**The formation energy and volume per atom of crystals that contain tin**

The table below lists the formation energy and volume per atom of 11 crystals that contain tin, as calculated with PBEsol in GPAW 26.7.0.

| crystal | structure | formation energy (eV/atom) | volume per atom (Å³) |
|---|---|---|---|
| SnO2 | P6_322 | -1.31 | 23.81 |
| Ge2SnSe3 | Cm | -0.30 | 23.41 |
| Ge9Sn2C | Cm | 0.20 | 22.27 |
| ZnHgSnS4 | I-4 | -0.45 | 23.77 |
| HfSn | CsCl type | -0.16 | 21.42 |
| SnO2 | P6_222 | -1.29 | 22.51 |
| Pd3Sn7 | Im-3m | -0.33 | 22.03 |
| Hf2NbSnO8 | Amm2 | -2.78 | 11.13 |
| ScNbSn4 | I422 | -0.22 | 22.85 |
| Zn2CdGeSn2O8 | C2/m | -1.38 | 12.72 |
| Hf4PtSnC4 | P3m1 | -0.12 | 17.25 |

Knowing the formation energy of a crystal in this table gave little indication of its volume per atom. For the 3 crystals in the table that contain hafnium, the volume per atom averaged 16.60 Å³. The remaining crystals averaged 21.67 Å³.